# Exercise: comparing band gaps across crystals that contain selenium

For this exercise, 16 crystals that contain selenium were calculated with HSE06@PBE in GPAW 26.7.0, and the table gives their band gaps. A relaxation with r2SCAN+D3(BJ) preceded these calculations and provided the crystal structures. No calculation is needed for the mean atomic mass, which is determined by the formula alone.

```
crystal	band gap (eV)	mean atomic mass (u)
BiSb5Te7Se2 (Cm)	0.4	124.6
AlGa2Tl3TeSe5 (Cm)	0.9	108.5
Mo4Te6SeS (Pm)	0.9	105.0
HfSeS (P-3m1)	1.1	96.5
In6Se5S (Cm)	1.1	93.0
Mo2TeSe2S (Pm)	1.1	84.9
Sn2Se3S (P3m1)	1.2	84.4
GeSn2Se5S (Cm)	1.0	81.9
Ga2In2Se3S (Cm)	1.3	79.8
In4Se3S3 (P2/m)	0.9	79.2
GeSe2 (Ibam)	1.7	76.9
GaInSeS (P6_3mc)	1.6	73.9
Ga8Te2Se3S3 (Cm)	1.6	71.6
Ga2SeS (P3m1)	2.0	62.6
AlSe (P6_3mc)	1.8	53.0
Al6Se5S (Cm)	1.9	49.1
```

The band gap ranges from 0.4 eV for BiSb5Te7Se2 up to 2.0 eV for Ga2SeS. Crystals with a larger band gap mostly have a lower mean atomic mass.

A case that runs against it is HfSeS, whose band gap of 1.1 eV exceeds the 0.9 eV of In4Se3S3, while its mean atomic mass of 96.5 u is higher than the value for In4Se3S3, 79.2 u. Comparing In6Se5S with GeSn2Se5S gives a further exception. With a band gap of 1.1 eV, In6Se5S lies above GeSn2Se5S at 1.0 eV, so In6Se5S has the larger band gap. Even so, its mean atomic mass of 93.0 u is higher than the 81.9 u found for GeSn2Se5S. If we separate the 5 crystals that contain tellurium from the rest, the mean band gap is 1.0 eV for the first group and 1.4 eV for the second.